Calculated elastic constant C12, band gap, lattice parameter a and transverse speed of sound for crystals with the antifluorite structure

We ran r2SCAN+D3(BJ) calculations in VASP 6.6.1 for 6 crystals with the antifluorite structure. The table gives the resulting elastic constant C12, band gap, lattice parameter a and transverse speed of sound for each of them.

```
crystal	C12 (GPa)	band gap (eV)	a (Å)	transverse speed of sound (km/s)
Ba2Si	9.14	0.2	7.98	1.746
Sr2Si	12.98	0.5	7.59	2.551
Ca2Si	15.32	0.8	7.12	3.796
In2Au	62.02	0.0	6.53	1.518
Ga2Au	83.69	0.0	6.07	0.994
Al2Au	102.42	0.0	5.98	2.434
```

Among the entries, 3 crystals contain silicon. Their band gap averages 0.5 eV, and that of the other crystals 0.0 eV. On the whole, a larger band gap tends to come with a higher transverse speed of sound. Ba2Si and Al2Au go against this tendency. With a band gap of 0.2 eV, Ba2Si is above Al2Au (0.0 eV), while the transverse speed of sound of Ba2Si, 1.746 km/s, is lower than that of Al2Au, 2.434 km/s.